## Computed values of outward shift of the neighbours and defect formation energy for point defects in crystals that contain indium

Below are 7 point defects in crystals that contain indium with their outward shift of the neighbours and defect formation energy. All values are calculated, with PET-OMAD-S in UPET 0.3.1.

| crystal | crystal structure | defect | mean outward shift of neighbours (Å) | defect formation energy (eV) |
|---|---|---|---|---|
| Al3InAsN3 | P3m1 | As-on-Al antisite (next to 1 N), +3% biaxial strain in the (0001) plane, cell of 32 atoms | 1.223 | 0.5 |
| Li2In2Ag | R3m | Li-on-In antisite (next to 4 Ag, 3 In and 7 Li), cell of 35 atoms | −0.069 | −0.3 |
| GaIn2As3 | I-4m2 | Ga-on-In antisite, cell of 30 atoms | −0.140 | −0.2 |
| Al2InSb3 | Cm | Al-on-In antisite (site 2 of 2), cell of 24 atoms | −0.103 | −0.1 |
| YScIn2N4 | R-3m | Sc-on-Y antisite, cell of 32 atoms | −0.068 | −0.2 |
| GaIn3P4 | Amm2 | P vacancy (next to 1 Ga and 3 In), cell of 31 atoms | −0.128 | 2.1 |
| Sc2In | P6_3/mmc | Sc vacancy (14-fold site), cell of 35 atoms | −0.029 | 1.3 |

The outward shift of the neighbours ranges from −0.140 Å for the Ga-on-In antisite in GaIn2As3 to 1.223 Å for the As-on-Al antisite in Al3InAsN3. The outward shift of the neighbours and the defect formation energy do not appear to be related in any clear way here. The defects carry no charge, and each energy assumes that atoms are exchanged with the pure elements.